## Crystals with the hcp structure: calculated mean nearest-neighbour distance, lattice parameter c, density of states near the Fermi level and Fermi velocity

The values below are mean nearest-neighbour distance, lattice parameter c, density of states near the Fermi level and Fermi velocity of 8 crystals with the hcp structure, computed with AM05 as implemented in Quantum ESPRESSO 7.5.

| crystal | mean nearest-neighbour distance (Å) | c (Å) | DOS within 0.2 eV of the Fermi level (states/eV per atom) | mean Fermi velocity (×10⁵ m/s) |
|---|---|---|---|---|
| Bi | 3.435 | 5.913 | 0.615 | 11.55 |
| Sc | 3.186 | 5.120 | 1.965 | 2.33 |
| Ta | 2.864 | 5.076 | 1.224 | 5.20 |
| Mo | 2.732 | 4.827 | 1.275 | 5.26 |
| Au | 2.859 | 4.794 | 0.296 | 12.96 |
| Pt | 2.724 | 4.676 | 1.847 | 3.78 |
| Al | 2.835 | 4.661 | 0.407 | 15.06 |
| Ti | 2.844 | 4.594 | 1.057 | 2.78 |

Most crystals with a higher Fermi velocity show a lower density of states near the Fermi level, although the pattern is not strict. The tendency does not hold for Mo and Ti. With 5.26 ×10⁵ m/s against 2.78 ×10⁵ m/s, Mo leads in Fermi velocity, while its density of states near the Fermi level of 1.275 states/eV per atom is higher than the 1.057 states/eV per atom of Ti.